### Calculated mean nearest-neighbour distances of crystals of space group C2/m

We calculated the mean nearest-neighbour distances of 14 crystals of space group C2/m. The method was WC. The calculations ran in SIESTA 5.4.2. The mean atomic mass comes from the formula alone. No calculation was needed for it. Calculations of this kind do not show whether all of these crystals can be made. Some of them exist only on paper.

```json
[
  {"crystal": "Sr2MgB2S6", "mean nearest-neighbour distance (Å)": 2.112, "mean atomic mass (u)": 37.59},
  {"crystal": "HfCoNiSi2", "mean nearest-neighbour distance (Å)": 2.358, "mean atomic mass (u)": 70.46},
  {"crystal": "GaInSe3", "mean nearest-neighbour distance (Å)": 2.583, "mean atomic mass (u)": 84.29},
  {"crystal": "In2AgAu3", "mean nearest-neighbour distance (Å)": 2.819, "mean atomic mass (u)": 154.74},
  {"crystal": "LuInO3", "mean nearest-neighbour distance (Å)": 2.129, "mean atomic mass (u)": 67.56},
  {"crystal": "HfTiN2", "mean nearest-neighbour distance (Å)": 2.148, "mean atomic mass (u)": 63.59},
  {"crystal": "Hf3Ti4N7", "mean nearest-neighbour distance (Å)": 2.143, "mean atomic mass (u)": 58.93},
  {"crystal": "Ge6TeSe5", "mean nearest-neighbour distance (Å)": 2.778, "mean atomic mass (u)": 79.85},
  {"crystal": "GaInTe3", "mean nearest-neighbour distance (Å)": 2.804, "mean atomic mass (u)": 113.47},
  {"crystal": "TiVN2", "mean nearest-neighbour distance (Å)": 2.022, "mean atomic mass (u)": 31.71},
  {"crystal": "ZrHf4TiN6", "mean nearest-neighbour distance (Å)": 2.216, "mean atomic mass (u)": 78.09},
  {"crystal": "Ni2PdSb4", "mean nearest-neighbour distance (Å)": 2.644, "mean atomic mass (u)": 101.55},
  {"crystal": "CdAuP3", "mean nearest-neighbour distance (Å)": 2.334, "mean atomic mass (u)": 80.46},
  {"crystal": "TaAlO4", "mean nearest-neighbour distance (Å)": 1.869, "mean atomic mass (u)": 45.32}
]
```

- The largest mean nearest-neighbour distance in the table belongs to In2AgAu3, at 2.819 Å. The smallest belongs to TaAlO4, at 1.869 Å.
- Crystals with a larger mean nearest-neighbour distance mostly have a higher mean atomic mass as well.
- Not every pair follows the trend. For Ge6TeSe5, the mean nearest-neighbour distance is 2.778 Å and the mean atomic mass is 79.85 u. For GaInSe3, they are 2.583 Å and 84.29 u. So Ge6TeSe5 has the larger mean nearest-neighbour distance but the lower mean atomic mass.